Crystals that contain nickel: formation energy, degree of spin polarisation near the Fermi level, net spin moment per atom and density of states near the Fermi level

The table lists formation energy, degree of spin polarisation near the Fermi level, net spin moment per atom and density of states near the Fermi level for 6 crystals that contain nickel, all calculated with WC in GPAW 26.7.0.

| crystal | structure | formation energy (eV/atom) | degree of spin polarisation (%) | net moment per atom (μB) | DOS within 0.2 eV of the Fermi level (states/eV per atom) |
|---|---|---|---|---|---|
| CaNiO2 | P4/mmm | −1.90 | 50.2 | 0.1 | 0.6 |
| FeNiP | P-62m | −0.54 | 70.8 | 0.4 | 0.6 |
| NbCo2Ni | P4/mmm | −0.26 | 51.1 | 0.2 | 0.7 |
| FeNiAs | P-62m | −0.16 | 54.9 | 0.5 | 0.9 |
| FeNiSb | P-62m | 0.10 | 58.0 | 0.7 | 0.9 |
| NiAg | P4/mmm | 0.28 | 55.6 | 0.1 | 1.5 |

As a rule, a higher formation energy goes with a higher density of states near the Fermi level in this table.